Crystals that contain gallium: minimum direct gaps

Calculations with LDA in FLEUR MaX-R8.1 gave the minimum direct gaps of 15 crystals that contain gallium, which are listed here. Structural relaxation preceded these calculations and was carried out with r2SCAN+D3(BJ). The mean atomic mass is derived from the formula of each crystal and is not a calculated quantity.

| crystal | structure | mean atomic mass (u) | minimum direct gap (eV) |
|---|---|---|---|
| GaTe | R3m | 98.7 | 0.48 |
| Ga2TeSe | R3m | 86.5 | 0.39 |
| Ga2TeSe | P6_3mc | 86.5 | 0.41 |
| Ga2TeSe | P-3m1 | 86.5 | 0.36 |
| GaInSe2 | R3m | 85.6 | 0.25 |
| GaSe | P6_3/mmc | 74.3 | 0.75 |
| GaSe | P-6m2 | 74.3 | 0.73 |
| GaInSeS | R3m | 73.9 | 0.50 |
| GaInSeS | P6_3mc | 73.9 | 0.67 |
| Ga8Se5S3 | P3m1 | 65.6 | 0.96 |
| GaInS2 | P6_3mc | 62.2 | 0.82 |
| GaInS2 | R3m | 62.2 | 0.81 |
| Al2Ga2Se3S | P3m1 | 57.8 | 1.26 |
| GaS | P6_3/mmc | 50.9 | 1.51 |
| GaS | R3m | 50.9 | 1.49 |

The minimum direct gap ranges from 0.25 eV for GaInSe2 to 1.51 eV for GaS (P6_3/mmc). The minimum direct gap is mostly smaller where the mean atomic mass is higher, though not in every case.

The tendency does not hold for GaTe and GaInSe2. The mean atomic mass of GaTe is higher, 98.7 u against 85.6 u, but its minimum direct gap, 0.48 eV, is larger than that of GaInSe2, 0.25 eV. The mean minimum direct gap is 1.00 eV among the 8 crystals that contain sulfur and 0.48 eV among the others.

Whether every crystal listed here can be synthesized is not shown by calculations of this kind. Some are known only as hypothetical structures.